The table below lists the volume per atom and minimum optical phonon frequency of 11 crystals that contain sulfur, all calculated with PET-MAD-S 1.6 in UPET 0.3.1.

| crystal | structure | volume per atom (Å³) | min. optical phonon at Γ (cm⁻¹) |
|---|---|---|---|
| CuCSN | P6_3mc | 16.952 | 31.2 |
| Zn2BeSeS2 | P3m1 | 18.855 | 61.4 |
| CaGeCS | Pmm2 | 19.730 | 88.1 |
| MgZn4S5 | I-4m2 | 20.159 | 64.7 |
| Zr2TiSnS8 | C2/m | 22.976 | 55.2 |
| HgPbS2 | R-3m | 23.818 | 51.6 |
| ScPb2SbS6 | Fm-3m | 23.949 | -173.5 |
| CdPb3S4 | R-3m | 24.975 | 36.8 |
| W2MoS9 | Cmmm | 27.259 | -118.4 |
| Pb5TeSe2S2 | I4mm | 29.775 | -57.1 |
| Sn3Te2S | I4/mmm | 30.069 | -124.6 |

Crystals with a larger volume per atom tend to have a lower minimum optical phonon frequency, although the relation is not strict. A case that does not fit is that of MgZn4S5 and CuCSN. The volume per atom is 20.159 Å³ for MgZn4S5 and 16.952 Å³ for CuCSN, and the minimum optical phonon frequency is 64.7 cm⁻¹ and 31.2 cm⁻¹, so the crystal with the larger volume per atom here has the higher minimum optical phonon frequency. The highest minimum optical phonon frequency in the table belongs to CaGeCS (88.1 cm⁻¹), while ScPb2SbS6 has the lowest (-173.5 cm⁻¹).

Imaginary phonon frequencies are listed in the table as negative numbers. Where such a value appears, the structure is not stable in the form given.